Using VASP at the r2SCAN level, we calculated the density of states near the Fermi level and mean nearest-neighbour distance of 8 films with (10-10) faces. The results are tabulated below.

```
crystal,crystal structure,film,DOS within 0.2 eV of the Fermi level (states/eV per atom),mean nearest-neighbour distance (Å)
Mg2Pb(10-10),CdI2 type,14.7 Å,0.4,3.086
Sc2Al(10-10),P6_3/mmc,12.6 Å,0.8,2.881
RhPb(10-10),P6/mmm,13.1 Å,0.6,2.735
HfAl2(10-10),P6_3/mmc,9.0 Å,0.4,2.713
Ir(10-10),hcp,14.1 Å,1.3,2.678
AlP(10-10),NiAs type,18.6 Å,0.1,2.490
NiSe(10-10),NiAs type,15.8 Å,0.6,2.458
Ta5NbN6(10-10),P-62m,4.5 Å,1.0,1.999
```

No clear trend links the mean nearest-neighbour distance to the density of states near the Fermi level across this set. A near-identical mean nearest-neighbour distance, 2.490 Å for AlP(10-10) and 2.458 Å for NiSe(10-10), does not bring a similar density of states near the Fermi level. The values are 0.1 states/eV per atom and 0.6 states/eV per atom.